Listed here are 10 crystals that contain ruthenium together with their density and formation energy, each obtained from a PBE calculation in SIESTA 5.4.2.

| crystal | structure | density (g/cm³) | formation energy (eV/atom) |
|---|---|---|---|
| TaRu3 | R-3m | 13.512 | -0.196 |
| Al8CoCuRu2 | P4/mmm | 4.518 | -0.384 |
| NiPd2RuGe2 | P4/nmm | 9.606 | -0.238 |
| Ni3RuSi2Ge2 | Pm | 7.379 | -0.363 |
| NiRu5 | P-6m2 | 11.607 | 0.049 |
| Ti2CoRuSi8 | P2/m | 4.309 | -0.319 |
| Ru2Si3 | P-4c2 | 6.728 | -0.578 |
| Ru2Ge3 | P-4c2 | 8.786 | -0.290 |
| CoNiPdRuSi8 | Cm | 5.234 | -0.305 |
| Ru2Sn3 | P-4c2 | 9.338 | -0.109 |

The formation energy and the density move largely in step, and a higher density is found mostly among the crystals whose formation energy is higher. Compare Ti2CoRuSi8 with Ru2Si3. The former has the higher formation energy, -0.319 eV/atom against -0.578 eV/atom, but its density is lower, 4.309 g/cm³ against 6.728 g/cm³. For Ru2Si3 6.728 g/cm³, Ru2Ge3 8.786 g/cm³, Ru2Sn3 9.338 g/cm³, the density climbs at every step as the changing element moves further down its group.